# Crystals that contain hydrogen: elastic constant C13, formation energy and shear modulus

The table below lists the elastic constant C13, formation energy and shear modulus of 11 crystals that contain hydrogen. All values were calculated with PET-OMat-S in UPET.

| crystal | structure | C13 (GPa) | formation energy (eV/atom) | shear modulus (GPa) |
|---|---|---|---|---|
| TiMoHN | R3m | 188.5 | -0.736 | 118 |
| VAlHN2 | P-6m2 | 60.4 | -0.432 | 76 |
| ThFe2H2 | P6/mmm | 68.7 | -0.135 | 54 |
| Sr4AlGa3Si4H4 | P3m1 | 22.7 | -0.422 | 43 |
| TiNbH4 | R-3m | 128.6 | -0.382 | 38 |
| LaLuH6 | R-3m | 28.3 | -0.558 | 32 |
| LiAu2H6 | P321 | 29.2 | 0.096 | 26 |
| K2FeAuH6 | P4/mmm | 16.6 | -0.045 | 25 |
| SrPH | R3m | 21.3 | -0.770 | 21 |
| SrAsH | R3m | 21.1 | -0.722 | 19 |
| Ga2PbH2 | P-3m1 | 27.3 | 0.209 | 10 |

The shear modulus spans a range from 10 GPa for Ga2PbH2 up to 118 GPa for TiMoHN. These are the lowest and highest values in the table. Comparing any two crystals in the table, the one with the higher shear modulus will usually have the higher elastic constant C13 too. This is a general pattern rather than a rule without exceptions. One exception is given by Sr4AlGa3Si4H4 and LiAu2H6, with values of shear modulus of 43 GPa and 26 GPa and values of elastic constant C13 of 22.7 GPa and 29.2 GPa. Here the crystal with the higher shear modulus, Sr4AlGa3Si4H4, has the lower elastic constant C13.